The minimum direct gaps of 10 crystals that contain tellurium were computed with HSE12s in the unnamed plane-wave code. The table collects the results. Structural relaxation had been done with HSE06 before these calculations. The mean atomic mass follows directly from the formula and was not calculated.

| crystal | structure | mean atomic mass (u) | minimum direct gap (eV) |
|---|---|---|---|
| HgZnTe2 | I-42d | 130 | 1.08 |
| Cd4HgTe4Se | R3m | 124 | 0.84 |
| ZnCd4Te4Se | R3m | 110 | 1.33 |
| MgCd4Te4Se | R3m | 106 | 1.45 |
| BeCd4Te4Se | R3m | 105 | 1.44 |
| Ag2SiTe3 | Cmc2_1 | 104 | 1.43 |
| In2Ag2TeSe3 | C2 | 101 | 1.05 |
| Ga2Ag2TeSe3 | C2 | 90 | 1.45 |
| CaCu2Te2 | P-3m1 | 84 | 2.40 |
| Al2Ag2TeSe3 | C2 | 79 | 2.28 |

The minimum direct gap is largest for CaCu2Te2 and smallest for Cd4HgTe4Se. The mean atomic mass tends to be lower in crystals whose minimum direct gap is larger. MgCd4Te4Se and In2Ag2TeSe3 go against this tendency. The minimum direct gap of MgCd4Te4Se is larger (1.45 eV against 1.05 eV), yet its mean atomic mass is higher (106 u against 101 u).